# Young's modulus, density and volume per atom of crystals of three elements

Each of the 14 crystals of three elements in the table was calculated with PET-OMat-S in UPET, and the columns give the Young's modulus, density and volume per atom that came out.

```
crystal           Young's modulus (GPa)  density (g/cm³)  volume per atom (Å³)
Na3AgI4 (P-43m)                     6.1              3.3                  43.3
Al6Co2Ni (P-31m)                  125.8              4.6                  13.7
CdSnP2 (I-42d)                     75.0              4.6                  26.2
In5BiSb4 (Cm)                      36.8              5.7                  37.3
V6PN2 (P-31c)                     260.6              5.7                  11.8
Ti2SiTe6 (C2/m)                    28.5              5.7                  28.8
Al2CoNi (Pmm2)                    168.2              5.7                  12.4
Fe3NiO4 (Pm-3m)                   109.0              5.8                  10.3
Ti2VFe3 (P-3m1)                   194.6              6.9                  12.5
HfAlC2 (P-6m2)                    175.8              7.1                  13.4
TiWSe2 (P-3m1)                    205.9              9.6                  16.9
CoNi2Pt (P2/m)                    254.7             12.6                  12.2
TaNb2W3 (C2/m)                    182.3             14.8                  17.1
TaW2Mo (C2/m)                     266.4             16.2                  16.5
```

A higher Young's modulus is usually found in the crystals with a higher density, although not in every case. Compare HfAlC2 with V6PN2. Although HfAlC2 has a higher density (7.1 g/cm³ versus 5.7 g/cm³), its Young's modulus is lower (175.8 GPa versus 260.6 GPa). A further exception is In5BiSb4 compared with Al6Co2Ni: In5BiSb4 has the higher density (5.7 g/cm³ against 4.6 g/cm³), yet its Young's modulus is lower (36.8 GPa against 125.8 GPa).